For 12 crystals that contain ruthenium I computed the shear modulus, bulk modulus and elastic constant C11 with MACE-MPA-0 in MACE, and the results are collected in the table below.

| crystal | shear modulus (GPa) | bulk modulus (GPa) | C11 (GPa) |
|---|---|---|---|
| Sr2TiRuS6 (I4/m) | 30.16 | 83.3 | 126.38 |
| Ta2Al5Ru (P4/mmm) | 59.11 | 172.7 | 219.35 |
| Co3Au3Ru2 (P4mm) | 52.50 | 164.7 | 220.29 |
| Sc3AuRu2 (P4/mmm) | 54.90 | 119.2 | 228.55 |
| LiCrRu2 (Heusler) | 68.59 | 161.1 | 244.33 |
| BaYCuRuO5 (P4mm) | 45.40 | 110.2 | 252.53 |
| TiRuPb2O6 (P4/mmm) | 66.85 | 177.2 | 263.94 |
| Sr2FeRuO6 (Fm-3m) | 72.12 | 163.5 | 265.35 |
| RuWSi (half-Heusler) | 78.80 | 268.5 | 353.84 |
| TiRu2Sn (Heusler) | 118.92 | 235.2 | 380.18 |
| RuSi (CsCl type) | 119.16 | 308.4 | 548.79 |
| PtRu5 (P-3m1) | 184.91 | 305.2 | 603.21 |

As a rough rule in this table, the shear modulus is higher for crystals whose bulk modulus is higher, although not every pair follows it. This does not hold for Ta2Al5Ru and LiCrRu2: the bulk modulus of Ta2Al5Ru is higher (172.7 GPa compared with 161.1 GPa), but its shear modulus is lower, 59.11 GPa against 68.59 GPa. RuSi and PtRu5 are close in bulk modulus (308.4 GPa compared with 305.2 GPa) while their shear modulus values, 119.16 GPa and 184.91 GPa, are well apart. The bulk modulus spans from 83.3 GPa for Sr2TiRuS6 up to 308.4 GPa for RuSi.